Here we compare volume per atom and density for 11 crystals that contain oxygen. The values come from calculations with PBEsol+D4, run in GPAW 26.7.0.

```
crystal         structure  volume per atom (Å³)  density (g/cm³)
BaPbO3   cubic perovskite                 15.48             8.42
PbZrO3               Amm2                 14.20             8.10
SiO2               P6_422                 13.98             2.38
CaO             rock salt                 13.47             3.46
ZnO              wurtzite                 11.61             5.82
CdO2            CdI2 type                 11.40             7.01
ZrO2             fluorite                 10.64             6.41
CuO                  Cccm                 10.63             6.21
FeO             rock salt                  9.83             6.07
CoO             rock salt                  9.03             6.89
SiO2               rutile                  7.88             4.22
```

Knowing the density of a crystal here does not help predict its volume per atom. A simple formula links these quantities. Divide the mean atomic mass (in u) by the volume per atom (in Å³). Then multiply by 1.6605, and the density is in g/cm³. Of all the crystals here, BaPbO3 has the largest volume per atom. Its value is 15.48 Å³. The smallest volume per atom is that of SiO2 (rutile), 7.88 Å³.